This exercise uses 6 films that contain tin. Their ionisation energy, minimum direct gap and electron affinity come from calculations with rev-vdW-DF2 in VASP. The structures used here come from an earlier relaxation with r2SCAN.

```
crystal          crystal structure             film  ionisation energy (eV)  minimum direct gap (eV)  electron affinity (eV)
GeSnO4(010)                   Cmmm           10.0 Å                     7.4                    1.044                    6.34
SrSnS2(010)                 P2_1/c           17.5 Å                     4.1                    1.658                    2.54
Si3GeSn2(11-20)               P3m1  8.2 Å, H-capped                     4.7                    0.995                    3.67
Si2Ge3Sn(11-20)               P3m1  8.1 Å, H-capped                     4.7                    1.149                    3.54
SnSiO4(010)                   Cmmm           12.9 Å                     7.5                    1.657                    5.87
Si3Sn(100)                    C2/m  6.6 Å, H-capped                     4.9                    1.237                    3.72
```

The ionisation energy ranges from 4.1 eV for SrSnS2(010) to 7.5 eV for SnSiO4(010). Crystals with a larger electron affinity mostly have a higher ionisation energy as well. GeSnO4(010) has a larger electron affinity than SnSiO4(010) (6.34 eV against 5.87 eV). Yet its ionisation energy is lower: 7.4 eV against 7.5 eV.